Results for films that contain tellurium: ionisation energy, band gap and electron affinity

The table lists the ionisation energy, band gap and electron affinity of 8 films that contain tellurium, calculated with r2SCAN+D3(BJ) in VASP. A prior relaxation with PBE provided the crystal structures for these calculations.

```
crystal            crystal structure                    film  ionisation energy (eV)  band gap (eV)  electron affinity (eV)
MgTe(10-10)                 wurtzite                   4.0 Å                    6.08          3.433                    2.64
TeO2(001)                 P2_12_12_1                  17.6 Å                    7.23          3.331                    3.90
Li2Te(111)              antifluorite                  11.3 Å                    4.81          3.304                    1.50
CdHgTeSe(11-20)                    –  9 Å, Te at the surface                    5.63          1.464                    4.16
Bi2Sb2Te3Se3(010)                 Cm                   8.4 Å                    5.41          1.323                    4.09
AgInTe2(100)                 P-42_1m                  14.7 Å                    5.35          1.122                    4.23
BiSb3Te5Se(010)                   Cm                   8.5 Å                    5.14          1.034                    4.10
Ag2Te(001)                    P2_1/c                   7.7 Å                    4.63          0.728                    3.91
```

The largest band gap in the table belongs to MgTe(10-10) (3.433 eV), the smallest to Ag2Te(001) (0.728 eV). Most crystals with a larger band gap also show a higher ionisation energy, although the pattern is not strict. Compare Li2Te(111) and Bi2Sb2Te3Se3(010): the band gap is 3.304 eV for Li2Te(111) and 1.323 eV for Bi2Sb2Te3Se3(010), yet the ionisation energy of Li2Te(111), 4.81 eV, is lower than that of Bi2Sb2Te3Se3(010), 5.41 eV.